# Computed density of states near the Fermi level and formation energy of crystals with the cubic Laves structure

Calculations with PBEsol in GPAW gave the density of states near the Fermi level and formation energy shown here. The table contains 12 crystals with the cubic Laves structure.

```
crystal,DOS within 0.2 eV of the Fermi level (states/eV per atom),formation energy (eV/atom)
TiW2,0.44,0.048
HfW2,0.44,-0.160
LuAl2,0.59,-0.495
TaBe2,0.66,-0.192
TaNb2,0.79,0.116
LuFe2,0.87,-0.192
SrLi2,0.99,0.003
ZrCo2,1.24,-0.375
HfCo2,1.34,-0.404
TiCo2,1.36,-0.345
Co2Mo,1.65,-0.002
Ti2Ta,1.82,0.204
```

The highest formation energy in the table belongs to Ti2Ta, at 0.204 eV/atom. The lowest belongs to LuAl2, at -0.495 eV/atom. The formation energy varies without a clear pattern when the crystals are compared by density of states near the Fermi level. In the series TiCo2 -0.345 eV/atom, ZrCo2 -0.375 eV/atom, HfCo2 -0.404 eV/atom, only one element changes, moving down its group. The formation energy decreases every time.